# Crystals that contain cadmium: band gaps

The table below lists the band gaps of 6 crystals that contain cadmium, calculated with PBE0@PBE in GPAW. With PBE, the crystal structures had been relaxed prior to the calculations reported here. Mean atomic masses were obtained from the formulas, not from the calculations.

| crystal | band gap (eV) | mean atomic mass (u) |
|---|---|---|
| MgCd2SnS4 (Pmm2) | 2.56 | 62 |
| Cd4TeSe3 (P-43m) | 1.90 | 102 |
| BeCd3Te2Se2 (P3m1) | 1.79 | 95 |
| CdSnO3 (Pnma) | 2.85 | 56 |
| Mg3Zn4CdO8 (Pm) | 3.60 | 36 |
| CdTe (wurtzite) | 1.99 | 120 |

There is a tendency for the mean atomic mass to be lower where the band gap is larger. This does not hold for CdTe and BeCd3Te2Se2. The band gap of CdTe is larger (1.99 eV against 1.79 eV), while its mean atomic mass is higher (120 u against 95 u). Taking only the 3 crystals that contain tellurium, the mean band gap comes to 1.89 eV. The remaining crystals give 3.00 eV.